The substitution energy, change in volume per atom and distance to the site's neighbours given here for 9 point defects in crystals that contain copper are results of r2SCAN calculations carried out with VASP.

| crystal | crystal structure | defect | substitution energy (eV) | change in volume (%) | mean distance to neighbours (Å) |
|---|---|---|---|---|---|
| Al2CuPt | P4mm | Au-doped, cell of 32 atoms | 1.11 | 0.6 | 2.75 |
| NbCuWMo | F-43m | Co-doped, cell of 32 atoms | -0.65 | -0.2 | 2.69 |
| ZnCuAgSiTe4 | I-4 | Ge-doped, cell of 32 atoms | 0.03 | 0.6 | 2.64 |
| Cu3SbSe4 | I-42m | As-doped, cell of 32 atoms | 0.36 | -1.3 | 2.48 |
| ZnCu2GeTe4 | I-42m | Ni-doped, cell of 32 atoms | 0.37 | -0.7 | 2.47 |
| InCuSe2 | I-42d | Ga-doped, cell of 32 atoms | 0.02 | -1.5 | 2.46 |
| GaCuSn2O6 | R3 | Pb-doped, cell of 40 atoms | 2.60 | 4.0 | 2.42 |
| GaCuS2 | I-42d | Ge-doped, cell of 32 atoms | 2.21 | 1.2 | 2.42 |
| InCuO2 | R-3m | Se-doped, cell of 28 atoms | 3.35 | 4.9 | 2.11 |

Crystals with a larger change in volume per atom tend to have a higher substitution energy as well. Co-doped NbCuWMo does not follow this tendency. Compared with As-doped Cu3SbSe4, it has the larger change in volume per atom (-0.2 % against -1.3 %), but the lower substitution energy (-0.65 eV against 0.36 eV). Only neutral defects are considered, and the pure elements serve as the source and sink of the exchanged atoms.